## Formation energy and effective hole mass across a set of crystals of space group Pmm2 that contain phosphorus

For 14 crystals of space group Pmm2 that contain phosphorus, the table gives the formation energy and effective hole mass obtained from PBE calculations in VASP. From the formula alone follows the mean atomic mass, which is therefore not a calculated quantity.

```
crystal,mean atomic mass (u),formation energy (eV/atom),hole mass (mₑ)
Sr2Li2AsP,49.2,-0.93,0.55
Mg4PTe2Br,57.9,-0.83,0.70
Al6AsP5,32.6,-0.60,0.43
Al3AsP2,36.3,-0.58,0.42
Al7GaAs4P4,42.6,-0.53,0.27
Al3InAs2P2,50.9,-0.46,0.25
Zn4PTe2Br,78.4,-0.44,0.35
Al4GaInAs4P2,54.5,-0.44,0.22
Al4SbAsP2,45.8,-0.43,0.37
AlGaInAsP2,58.1,-0.39,0.19
AlInAsP,61.9,-0.38,0.17
Al3BAs2P2,37.9,-0.30,0.29
Al3InSb2AsP,68.1,-0.26,0.15
B4SbAs2P,43.2,0.03,0.26
```

The effective hole mass and the formation energy tend to move in opposite directions: crystals with a larger effective hole mass mostly show a lower formation energy. An exception is Al3BAs2P2 against Al4GaInAs4P2: Al3BAs2P2 has the larger effective hole mass of the two (0.29 mₑ against 0.22 mₑ), yet its formation energy of -0.30 eV/atom is higher than that of Al4GaInAs4P2 (-0.44 eV/atom).

The 5 crystals that contain indium have a mean effective hole mass of 0.20 mₑ, the others one of 0.40 mₑ. At 0.70 mₑ, the effective hole mass of Mg4PTe2Br is the largest in the set. That of Al3InSb2AsP, 0.15 mₑ, is the smallest.

Calculations of this kind do not show whether all of these crystals can be made, and some exist only on paper.